For 8 crystals of space group Fmmm, band gaps were calculated with PBE, using CP2K 2026.2. The results are collected below. All structures were taken from an earlier relaxation with r2SCAN. Unlike the other values, the mean atomic mass comes directly from the formula.

\begin{tabular}{lrr}
\hline
crystal & band gap (eV) & mean atomic mass (u) \\
\hline
SiGeO4 & 4.09 & 27.5 \\
SnSiO4 & 2.39 & 35.1 \\
HfSiO4 & 4.29 & 45.1 \\
HfSiGe2Sn4O16 & 1.28 & 45.1 \\
Sc2AlIn3N6 & 0.80 & 45.4 \\
LaTaN2O & 0.80 & 72.8 \\
TiW6 & 0.00 & 164.4 \\
ZrW6 & 0.00 & 170.6 \\
\hline
\end{tabular}

Crystals that contain silicon, 4 in number, average 3.01 eV in band gap, compared with 0.40 eV for the rest. Crystals with larger band gaps mostly have lower mean atomic masses. Compare HfSiO4 and SnSiO4. With 4.29 eV, the band gap of HfSiO4 is larger than the 2.39 eV of SnSiO4, yet its mean atomic mass, 45.1 u, is higher than 35.1 u. PBE tends to give band gaps below the measured values.